Here are the mean nearest-neighbour distance and work function of 10 films with (11-20) faces that contain carbon, as obtained from PBEsol calculations with GPAW.

```json
[
  {"crystal": "ZrSiC2(11-20)", "crystal structure": "P3m1", "film": "4.9 Å", "mean nearest-neighbour distance (Å)": 1.9456, "work function (eV)": 3.5},
  {"crystal": "Li2Sc3B5C5(11-20)", "crystal structure": "–", "film": "7 Å, Li at the surface", "mean nearest-neighbour distance (Å)": 1.8364, "work function (eV)": 3.7},
  {"crystal": "HfC(11-20)", "crystal structure": "P6_3mc", "film": "3.8 Å", "mean nearest-neighbour distance (Å)": 2.1369, "work function (eV)": 3.7},
  {"crystal": "Ta2AlC(11-20)", "crystal structure": "R-3m", "film": "7.7 Å", "mean nearest-neighbour distance (Å)": 2.2904, "work function (eV)": 3.8},
  {"crystal": "WMoC(11-20)", "crystal structure": "P3m1", "film": "7.6 Å", "mean nearest-neighbour distance (Å)": 2.0591, "work function (eV)": 4.2},
  {"crystal": "VGaC2(11-20)", "crystal structure": "P6_3mc", "film": "4.9 Å", "mean nearest-neighbour distance (Å)": 1.8648, "work function (eV)": 4.2},
  {"crystal": "SiGeC(11-20)", "crystal structure": "P3m1", "film": "9.9 Å", "mean nearest-neighbour distance (Å)": 1.9724, "work function (eV)": 4.5},
  {"crystal": "WMoC2(11-20)", "crystal structure": "P-6m2", "film": "7.2 Å", "mean nearest-neighbour distance (Å)": 2.1067, "work function (eV)": 4.5},
  {"crystal": "Si4GeC(11-20)", "crystal structure": "P3m1", "film": "7.3 Å", "mean nearest-neighbour distance (Å)": 2.1172, "work function (eV)": 4.9},
  {"crystal": "SiC(11-20)", "crystal structure": "P3m1", "film": "7.7 Å", "mean nearest-neighbour distance (Å)": 1.7284, "work function (eV)": 4.9}
]
```

Compare HfC(11-20) and Si4GeC(11-20): almost equal in mean nearest-neighbour distance (2.1369 Å vs. 2.1172 Å), yet the work function differs clearly (3.7 eV vs. 4.9 eV). For this set, knowing the mean nearest-neighbour distance tells you little about the work function. The mean work function is 4.5 eV among the 4 crystals that contain silicon and 4.0 eV among the others.